Calculated mean nearest-neighbour distance and density for crystals that contain antimony

Listed here are 13 crystals that contain antimony with their mean nearest-neighbour distance and density. These are calculated values, obtained with AM05 in SIESTA, not measurements. The mean atomic mass is given from the formula of each crystal. No calculation of the structure enters it.

```
crystal       structure  mean nearest-neighbour distance (Å)  density (g/cm³)  mean atomic mass (u)
GaIn5Sb6             Cm                                 2.79              5.5                   115
CdSb2O6           P-31m                                 2.07              6.3                    50
CaCd2Sb2          P-3m1                                 2.95              6.0                   102
MgCuSb     half-Heusler                                 2.69              5.8                    70
CaSbBr             Fdd2                                 2.94              4.3                    81
Ga3Sb2As          I-4m2                                 2.59              5.4                    88
ScSb           P6_3/mmc                                 2.87              4.5                    83
Ga3SbAs2           Imm2                                 2.50              5.3                    80
TaSbO5             P2/m                                 1.95              6.4                    55
LiLaCdSb2          Pmmm                                 3.00              6.5                   100
Cs2CuSbF6        P4/mmm                                 2.35              4.7                    57
Al2B3Sb5          I-4m2                                 2.39              5.2                    70
AlGa2Sb3          I-4m2                                 2.67              5.0                    89
```

- As a rule, crystals with a larger mean nearest-neighbour distance also have a higher mean atomic mass, though the tendency is not strict.
- One exception is CaSbBr. Its mean nearest-neighbour distance is larger than that of AlGa2Sb3 (2.94 Å against 2.67 Å), yet its mean atomic mass is lower (81 u against 89 u).
- Another case that does not follow the tendency involves MgCuSb and Ga3Sb2As. With 2.69 Å, the mean nearest-neighbour distance of MgCuSb is larger than the 2.59 Å of Ga3Sb2As, while the mean atomic mass of MgCuSb is lower, 70 u against 88 u.